### Maximum zone-centre phonon frequency without LO shift, minimum optical phonon frequency, Debye temperature and estimated Vickers hardness for a set of crystals of space group P-43m

For 10 crystals of space group P-43m, we collect here the maximum zone-centre phonon frequency without LO shift, minimum optical phonon frequency, Debye temperature and estimated Vickers hardness as obtained from MACE-MPA-0 calculations carried out in MACE.

```
crystal   max. phonon at Γ, no LO shift (cm⁻¹)  min. optical phonon at Γ (cm⁻¹)  elastic Debye temperature (K)  estimated Vickers hardness (GPa)
GaIn3Sb4                                   187                            44.02                          191.7                              2.88
In4SbAs3                                   198                            47.81                          197.6                              2.81
Ge7Sn                                      252                            65.04                          283.4                              4.92
SiGe7                                      341                            81.07                          347.3                              6.53
Ge7C                                       410                            84.67                          285.0                              4.38
AlIn3N4                                    622                           115.20                          421.6                              8.81
Ge5C3                                      538                           118.23                          445.4                              9.07
Si7Ge                                      411                           130.21                          505.9                              7.17
Si3SnC4                                    790                           187.28                          742.4                             17.54
Al4PN3                                     568                           215.64                          696.9                             10.71
```

Among these crystals, Si3SnC4 has the highest estimated Vickers hardness, at 17.54 GPa, while In4SbAs3 has the lowest, at 2.81 GPa. Crystals with a higher Debye temperature tend to have a higher estimated Vickers hardness as well. An example of an exception is provided by In4SbAs3 and GaIn3Sb4. The Debye temperature is higher for In4SbAs3 (197.6 K) than for GaIn3Sb4 (191.7 K), but the estimated Vickers hardness is lower for In4SbAs3, at 2.81 GPa against 2.88 GPa.